Calculations with r2SCAN, performed in the unnamed plane-wave code, provide the Debye temperature, Poisson's ratio and volume per atom of 13 crystals that contain nitrogen, which are shown in the table.

```
crystal           elastic Debye temperature (K)  Poisson's ratio  volume per atom (Å³)
HfRuN (P3m1)                             315.88            0.372                13.399
TaMoN (P3m1)                             385.67            0.356                12.835
CdWN2 (P6_3/mmc)                         403.70            0.324                11.318
Ge2SnN4 (I-42d)                          520.04            0.288                12.409
YGa2N3 (P-3m1)                           531.76            0.313                11.112
HfTiN2 (Pmmn)                            595.43            0.262                10.652
Al5GaP3N3 (P3m1)                         624.97            0.266                14.963
ScHfN2 (P4/mmm)                          664.76            0.199                11.414
TaNbN2 (Pc)                              700.63            0.201                10.821
TaNb2N3 (R32)                            712.20            0.216                10.831
GaAlN2 (P3m1)                            757.01            0.250                10.895
Ti3NbN4 (P4/mmm)                         841.03            0.248                 9.832
CrMoCN (P-6m2)                           889.35            0.217                 9.138
```

Of all the entries, CrMoCN shows the smallest volume per atom and Al5GaP3N3 the largest, with values of 9.138 Å³ and 14.963 Å³ respectively. Crystals with a higher Debye temperature tend to have a smaller volume per atom, although the relation is not strict. A case that does not fit is that of Al5GaP3N3 and CdWN2. The Debye temperature is 624.97 K for Al5GaP3N3 and 403.70 K for CdWN2, and the volume per atom is 14.963 Å³ and 11.318 Å³, so the crystal with the higher Debye temperature here has the larger volume per atom. The same kind of departure appears when GaAlN2 is compared with HfTiN2. At 757.01 K, the Debye temperature of GaAlN2 is higher than that of HfTiN2, which is 595.43 K, but the volume per atom of GaAlN2, at 10.895 Å³, is larger than the value of 10.652 Å³ for HfTiN2.